Using VASP at the r2SCAN level, we obtain the surface energy and band gap for 12 films with (100) faces. The table below summarizes them.

| crystal | crystal structure | film | surface energy (J/m²) | band gap (eV) |
|---|---|---|---|---|
| TiTaSi2Ge2(100) | C2 | 8.5 Å | 1.73 | 0.00 |
| Hf2In5(100) | P4/mbm | 10.2 Å | 1.23 | 0.00 |
| In2Ag(100) | I4/mcm | 13.6 Å | 0.65 | 0.00 |
| IrRu3(100) | Imm2 | 6.8 Å | 3.56 | 0.00 |
| TiMoC(100) | I-4m2 | 8.5 Å | 2.25 | 0.00 |
| Al2CoNi(100) | P2_1 | 13.7 Å | 2.00 | 0.00 |
| PdIrGe(100) | P4/nmm | 9.6 Å | 1.52 | 0.00 |
| GaIn4As5(100) | I-4 | 19.0 Å | 0.89 | 0.96 |
| CdHg4S5(100) | Imm2 | 8.3 Å | 0.26 | 1.17 |
| AlIn2SbAs2(100) | Imm2 | 8.5 Å | 0.55 | 1.26 |
| Ga5P4N(100) | Imm2 | 3.7 Å | 0.65 | 2.38 |
| BPS4(100) | I-4 | 5.3 Å | 0.50 | 2.72 |

IrRu3(100) shows the highest surface energy in the table (3.56 J/m²), while CdHg4S5(100) shows the lowest (0.26 J/m²). The band gap and the surface energy largely run against each other: where the band gap is larger, the surface energy is usually lower. One exception concerns Ga5P4N(100) and CdHg4S5(100): Ga5P4N(100) has the larger band gap, 2.38 eV compared with 1.17 eV, but its surface energy, 0.65 J/m², is higher than the 0.26 J/m² of CdHg4S5(100).